Using CP2K at the PBE level, we obtain the density of states near the Fermi level and work function of 12 films that contain titanium, listed in the table. A relaxation with LDA precedes these calculations and fixes the structures.

```json
[
  {"crystal": "Ti3Pb(0001)", "crystal structure": "P6_3/mmc", "film": "9.4 Å", "DOS within 0.2 eV of the Fermi level (states/eV per atom)": 1.491, "work function (eV)": 4.31},
  {"crystal": "Hf3TiC4(11-20)", "crystal structure": "R-3m", "film": "4.8 Å", "DOS within 0.2 eV of the Fermi level (states/eV per atom)": 0.469, "work function (eV)": 3.62},
  {"crystal": "ZrTiSi4(001)", "crystal structure": "–", "film": "8 Å, Zr at the surface", "DOS within 0.2 eV of the Fermi level (states/eV per atom)": 0.540, "work function (eV)": 3.50},
  {"crystal": "TiVSi4(001)", "crystal structure": "–", "film": "8 Å, V at the surface", "DOS within 0.2 eV of the Fermi level (states/eV per atom)": 0.684, "work function (eV)": 4.14},
  {"crystal": "TiS(10-10)", "crystal structure": "NiAs type", "film": "5.5 Å", "DOS within 0.2 eV of the Fermi level (states/eV per atom)": 0.651, "work function (eV)": 3.93},
  {"crystal": "Ti5WC6(100)", "crystal structure": "C2/m", "film": "19.2 Å", "DOS within 0.2 eV of the Fermi level (states/eV per atom)": 0.249, "work function (eV)": 4.05},
  {"crystal": "TiNi(001)", "crystal structure": "Cmcm", "film": "9.2 Å", "DOS within 0.2 eV of the Fermi level (states/eV per atom)": 0.740, "work function (eV)": 3.97},
  {"crystal": "TiAg(100)", "crystal structure": "P4/nmm", "film": "4.3 Å", "DOS within 0.2 eV of the Fermi level (states/eV per atom)": 1.339, "work function (eV)": 3.89},
  {"crystal": "Ti4Si3C(001)", "crystal structure": "–", "film": "10 Å, C at the surface", "DOS within 0.2 eV of the Fermi level (states/eV per atom)": 0.695, "work function (eV)": 3.16},
  {"crystal": "TiTaNbC3(11-20)", "crystal structure": "P3m1", "film": "9.3 Å", "DOS within 0.2 eV of the Fermi level (states/eV per atom)": 0.361, "work function (eV)": 3.85},
  {"crystal": "TiSi2(010)", "crystal structure": "Fddd", "film": "6.1 Å", "DOS within 0.2 eV of the Fermi level (states/eV per atom)": 0.603, "work function (eV)": 4.85},
  {"crystal": "Ti2Ta3NbSi6(100)", "crystal structure": "–", "film": "10 Å, Nb at the surface", "DOS within 0.2 eV of the Fermi level (states/eV per atom)": 0.622, "work function (eV)": 4.17}
]
```

Among the crystals, TiSi2(010) reaches the largest work function with 4.85 eV, while Ti4Si3C(001) shows the smallest work function with 3.16 eV. For these crystals, knowing the work function tells us little about the density of states near the Fermi level.